Crystals that contain molybdenum: calculated density, maximum zone-centre phonon frequency without LO shift and minimum optical phonon frequency

For 12 crystals that contain molybdenum, the density, maximum zone-centre phonon frequency without LO shift and minimum optical phonon frequency were calculated with CHGNet 0.3.0 in the chgnet package and are given in the table.

| crystal | density (g/cm³) | max. phonon at Γ, no LO shift (cm⁻¹) | min. optical phonon at Γ (cm⁻¹) |
|---|---|---|---|
| MoTeO6 (P4/mbm) | 4.83 | 1099 | −76.4 |
| MoTe2O9 (Cmmm) | 4.49 | 892 | −177.5 |
| NbMoO5 (I4mm) | 3.34 | 887 | −145.1 |
| InAgMo2O8 (I-4) | 5.75 | 795 | 53.5 |
| ZrHfNbMoO8 (P2) | 5.71 | 727 | 59.2 |
| Nb3MoO6 (R3) | 6.50 | 689 | −75.3 |
| Li2MoSnO6 (R3) | 4.56 | 684 | 83.2 |
| Cr2MoO9 (Cmmm) | 3.41 | 625 | −337.3 |
| ZrHfMo2O8 (C222) | 5.78 | 618 | 69.8 |
| W2MoSi6 (C222) | 8.57 | 319 | 45.1 |
| MoP (WC type) | 7.22 | 271 | 256.2 |
| MoGe2 (I4/mmm) | 8.63 | 178 | −56.9 |

MoGe2 has the highest density in the set, 8.63 g/cm³, while NbMoO5 has the lowest density, 3.34 g/cm³. In general, the density is lower where the maximum zone-centre phonon frequency without LO shift is higher. InAgMo2O8 has a higher maximum zone-centre phonon frequency without LO shift than Cr2MoO9, 795 cm⁻¹ against 625 cm⁻¹. Its density is nevertheless higher, 5.75 g/cm³ against 3.41 g/cm³. The mean density is 4.93 g/cm³ for the 9 crystals that contain oxygen and 8.14 g/cm³ for the others.

Phonon frequencies below zero in this table stand for imaginary frequencies. Their presence means that the structure is not stable as given. Calculations of this kind do not show whether all of these crystals can be made. Some of them exist only on paper.